**Maximum zone-centre phonon frequency without LO shift, minimum optical phonon frequency and mean nearest-neighbour distance of crystals of space group Immm**

Below are the maximum zone-centre phonon frequency without LO shift, minimum optical phonon frequency and mean nearest-neighbour distance of 11 crystals of space group Immm. All values were calculated with PET-OMat-S, using UPET.

| crystal | max. phonon at Γ, no LO shift (cm⁻¹) | min. optical phonon at Γ (cm⁻¹) | mean nearest-neighbour distance (Å) |
|---|---|---|---|
| Sc3Al2N5 | 693 | -63.99 | 2.12 |
| Si3SnO8 | 883 | -137.21 | 1.81 |
| Ni2RuSi6 | 374 | 109.57 | 2.37 |
| Sc3In2N5 | 582 | 106.99 | 2.27 |
| HgPb2Se3 | 132 | -37.49 | 2.97 |
| ZrNiGe2 | 291 | -57.02 | 2.47 |
| YSc2N3 | 531 | 144.93 | 2.28 |
| TiNb2C3 | 618 | 168.19 | 2.21 |
| Ag3BrCl2 | 153 | 35.06 | 2.80 |
| ZrMo2N3 | 618 | -195.76 | 2.14 |
| Li2PdO2 | 592 | 207.99 | 1.97 |

- The mean nearest-neighbour distance ranges from 1.81 Å for Si3SnO8 to 2.97 Å for HgPb2Se3.
- The mean nearest-neighbour distance tends to fall as the maximum zone-centre phonon frequency without LO shift rises.
- TiNb2C3 and Li2PdO2 run against this tendency. TiNb2C3 has the higher maximum zone-centre phonon frequency without LO shift, 618 cm⁻¹ against 592 cm⁻¹, but its mean nearest-neighbour distance, 2.21 Å, is larger than the 1.97 Å of Li2PdO2.

The table reports imaginary frequencies as negative values. A structure with at least one of them is not stable in the form shown.